Crystals that contain iridium compared by density, mean nearest-neighbour distance and degree of spin polarisation near the Fermi level

We calculated the density, mean nearest-neighbour distance and degree of spin polarisation near the Fermi level of 8 crystals that contain iridium. The method was PBE, and the runs were done in VASP 6.6.1.

```
crystal     structure  density (g/cm³)  mean nearest-neighbour distance (Å)  degree of spin polarisation (%)
Sr2IrS2O2        Imm2             5.86                                2.295                              2.2
FeNi2Ir          Pmm2            12.51                                2.532                              2.8
Ca2LaIrO6         R-3             5.84                                2.110                             91.4
Co2PdIrGe2      P-6m2            11.35                                2.508                             37.9
Al5Co3Ir2       P-6m2             8.23                                2.583                              2.2
FeIrP            Amm2            12.04                                2.258                             59.6
CoIr2       CdI2 type            18.22                                2.593                             17.6
Fe3Ir3AsP2         Pm            12.21                                2.293                             66.3
```

Now compare the degree of spin polarisation near the Fermi level with the mean nearest-neighbour distance. Crystals whose degree of spin polarisation near the Fermi level is higher mostly have a smaller mean nearest-neighbour distance. This is a tendency, not a strict rule. CoIr2 and Sr2IrS2O2 break the pattern. The degree of spin polarisation near the Fermi level of CoIr2 is higher: 17.6 % against 2.2 %. But its mean nearest-neighbour distance is larger: 2.593 Å against 2.295 Å.